Calculated band gap, electron affinity, ionisation energy and surface energy of films with (110) faces

This memo reports the band gap, electron affinity, ionisation energy and surface energy of 12 films with (110) faces. All values were calculated with PBEsol using the unnamed code.

```
crystal,crystal structure,film,band gap (eV),electron affinity (eV),ionisation energy (eV),surface energy (J/m²)
Si2N2O(110),Cmc2_1,9.4 Å,3.643,3.09,6.734,1.925
HC2N3(110),Cmc2_1,11.6 Å,3.002,3.60,6.600,0.399
ZrO2(110),P2_1/c,3.6 Å,3.780,2.71,6.487,1.103
YTaO4(110),C2/c,4.7 Å,4.508,1.88,6.391,1.105
ZnCN2(110),I-42d,12.4 Å,3.122,3.03,6.154,0.369
GaN(110),zinc blende,8.1 Å,1.531,4.27,5.801,1.950
Ti3Pb2O8(110),C2/m,5.3 Å,2.717,2.90,5.616,0.643
InP(110),zinc blende,4.2 Å,1.715,3.68,5.397,0.570
AlAs(110),zinc blende,10.0 Å,0.696,4.66,5.358,0.819
CdTe(110),zinc blende,16.1 Å,1.137,4.10,5.236,0.274
PaYO4(110),I4_1/amd,7.5 Å,3.003,1.97,4.973,1.299
Ba4P2O(110),Cmce,9.7 Å,1.010,1.53,2.538,0.574
```

The band gap ranges from 0.696 eV for AlAs(110) to 4.508 eV for YTaO4(110). As a rule, though not without exceptions, the crystals with the higher ionisation energy are also those with the larger band gap. The tendency is not followed by GaN(110) and PaYO4(110). Here GaN(110) has the higher ionisation energy, 5.801 eV compared with 4.973 eV, while its band gap of 1.531 eV is smaller than the value of 3.003 eV for PaYO4(110).